The table below lists the maximum atomic spin moment and gap between filled and empty levels of 9 point defects in crystals that contain barium, all calculated with HSE06 in the unnamed code. The atomic positions and cell shapes used here were obtained earlier with PBE.

\begin{tabular}{lrrrr}
\hline
crystal & crystal structure & defect & max. spin moment of an atom (μB) & gap between filled and empty levels (eV) \\
\hline
Ba2CoH6O6 & P2\_1/c & H vacancy (site 1 of 3), cell of 29 atoms & 2.6 & 2.99 \\
Ba2NaCu2AgO4 & P-1 & Pd-doped, cell of 30 atoms & 0.6 & 1.61 \\
Ba2MnO3 & C2/c & Ba vacancy (site 1 of 2), cell of 23 atoms & 3.8 & 1.42 \\
Ba3HfTi2O9 & Pmm2 & Ba vacancy (site 2 of 2), cell of 29 atoms & 0.7 & 0.65 \\
Ba3NaRu2O9 & P6\_3/mmc & La-doped, cell of 30 atoms & 1.4 & 0.13 \\
BaSr2Ti3O9 & P-3m1 & Sb-doped, cell of 45 atoms & 0.1 & 0.00 \\
BaTiO3 & P6\_3/mmc & In-doped, cell of 30 atoms & 0.1 & 0.00 \\
Ba2TaAlO6 & P4/mmm & Ta vacancy, cell of 39 atoms & 0.6 & 0.00 \\
BaZrO3 & I4/mcm & La-doped, cell of 30 atoms & 0.2 & 0.00 \\
\hline
\end{tabular}

Crystals with a larger maximum atomic spin moment tend to have a larger gap between filled and empty levels as well, though this is a tendency and not a strict rule. For La-doped Ba3NaRu2O9 and Pd-doped Ba2NaCu2AgO4 the rule breaks down. The maximum atomic spin moment is 1.4 μB for La-doped Ba3NaRu2O9 and 0.6 μB for Pd-doped Ba2NaCu2AgO4, while the gap between filled and empty levels is 0.13 eV for La-doped Ba3NaRu2O9 and 1.61 eV for Pd-doped Ba2NaCu2AgO4, so the gap between filled and empty levels of La-doped Ba3NaRu2O9 is smaller.